This table gives the density and volume per atom of 12 crystals that contain tellurium as calculated with PBEsol in VASP. No calculation enters the mean atomic mass, which follows from the composition given by each formula.

\begin{tabular}{lrrrr}
\hline
crystal & structure & density (g/cm³) & mean atomic mass (u) & volume per atom (Å³) \\
\hline
Ba2FeTeO6 & Fm-3m & 6.7 & 55.41 & 13.632 \\
Ga4Te2SeS3 & Cm & 4.6 & 70.92 & 25.860 \\
MgNiTe2 & P-4m2 & 5.1 & 84.55 & 27.428 \\
Cu2HgSiTe4 & I-42m & 6.6 & 108.27 & 27.376 \\
NbVTe4 & Cmmm & 6.9 & 109.04 & 26.102 \\
Ge2Sb2Te5 & P1 & 6.3 & 114.09 & 29.990 \\
MgSn2PbTe4 & Cmmm & 6.7 & 122.42 & 30.337 \\
CsLuCdTe3 & Cmcm & 6.2 & 133.85 & 35.576 \\
GePb4TeSe4 & R3m & 8.0 & 134.49 & 27.906 \\
SnPb2TeSe2 & I4/mmm & 7.7 & 136.44 & 29.256 \\
Hg5Te4Se & Cm & 7.9 & 159.23 & 33.414 \\
Hg3Pb2Te4Se & Imm2 & 7.6 & 160.55 & 34.930 \\
\hline
\end{tabular}

In the volume per atom column, the top value is found for CsLuCdTe3 and the bottom value for Ba2FeTeO6, 35.576 Å³ and 13.632 Å³ respectively. Crystals with a larger volume per atom tend to have a higher mean atomic mass as well. The tendency does not hold for MgNiTe2 compared with NbVTe4. With 27.428 Å³ its volume per atom is larger than the 26.102 Å³ of NbVTe4, while its mean atomic mass of 84.55 u is lower than 109.04 u. The tendency is broken by Ge2Sb2Te5 and GePb4TeSe4 as well. Here the larger volume per atom belongs to Ge2Sb2Te5, 29.990 Å³ as opposed to 27.906 Å³, whereas the mean atomic mass is lower for Ge2Sb2Te5 (114.09 u) than for GePb4TeSe4 (134.49 u). MgNiTe2 and GePb4TeSe4 have nearly the same volume per atom, 27.428 Å³ and 27.906 Å³, but clearly different mean atomic mass: 84.55 u against 134.49 u.

Whether each of these crystals can actually be made is not something these calculations answer. Some of them exist only on paper.